**Reading a table of volume per atom, formation energy and density for crystals that contain indium**

We calculated the volume per atom, formation energy and density of 20 crystals that contain indium with SevenNet-l3i5, running the calculations in SevenNet. The table gathers the results. One column needs no calculation at all: the mean atomic mass comes straight from the formula. Keep in mind that such calculations cannot show whether every one of these crystals can be made, and some are known only on paper.

| crystal | structure | mean atomic mass (u) | volume per atom (Å³) | formation energy (eV/atom) | density (g/cm³) |
|---|---|---|---|---|---|
| GaInO3 | R-3c | 47 | 11.217 | -1.577 | 6.88 |
| In2CuO4 | I4/mmm | 51 | 11.948 | -1.065 | 7.09 |
| ScInO3 | P3m1 | 42 | 12.246 | -2.418 | 5.63 |
| LuTa2InO8 | P2 | 65 | 12.619 | -2.821 | 8.55 |
| Y2AlIn2N5 | Imm2 | 50 | 12.989 | -0.710 | 6.45 |
| Hf2InCuO6 | P4/mmm | 63 | 13.542 | -2.075 | 7.74 |
| GaIn5N6 | Cm | 61 | 15.339 | -0.017 | 6.57 |
| In2Pb3O5F2 | I4/mmm | 81 | 16.462 | -1.525 | 8.15 |
| In3Ni2 | P-3m1 | 92 | 18.213 | -0.172 | 8.42 |
| ZrHfIn2Si2 | P-3m1 | 93 | 20.224 | -0.027 | 7.60 |
| GaInS3 | C2/m | 56 | 22.181 | -0.481 | 4.20 |
| In3P2N | P3m1 | 70 | 22.338 | 0.000 | 5.21 |
| In4As3P | Cmmm | 89 | 23.223 | -0.049 | 6.39 |
| AlInHgSe2O2 | C2 | 76 | 23.319 | -1.036 | 5.42 |
| AlIn3P4 | Cm | 62 | 25.001 | -0.328 | 4.11 |
| LaScIn6 | P4/mmm | 109 | 25.304 | -0.419 | 7.16 |
| Al3InSb3As | R3m | 79 | 30.077 | -0.194 | 4.39 |
| GaInSb2 | P3m1 | 107 | 33.236 | -0.114 | 5.35 |
| In3Sb2As | C222 | 110 | 34.190 | -0.152 | 5.37 |
| GaIn2Sb3 | P3m1 | 111 | 34.469 | -0.111 | 5.34 |

As a rough rule, crystals with a higher mean atomic mass also tend to have a larger volume per atom. In2Pb3O5F2 and AlIn3P4 run against this tendency. In2Pb3O5F2 has the higher mean atomic mass of the two (81 u and 62 u), while its volume per atom is smaller (16.462 Å³ and 25.001 Å³). We can also point to LuTa2InO8 and GaInS3 as an exception. The values of mean atomic mass are 65 u and 56 u, so LuTa2InO8 has the higher mean atomic mass. Its volume per atom, though, is smaller than that of GaInS3, with 12.619 Å³ against 22.181 Å³. Compare GaIn5N6 and AlIn3P4. Their mean atomic mass is almost identical (61 u and 62 u), while their volume per atom differs clearly (15.339 Å³ and 25.001 Å³).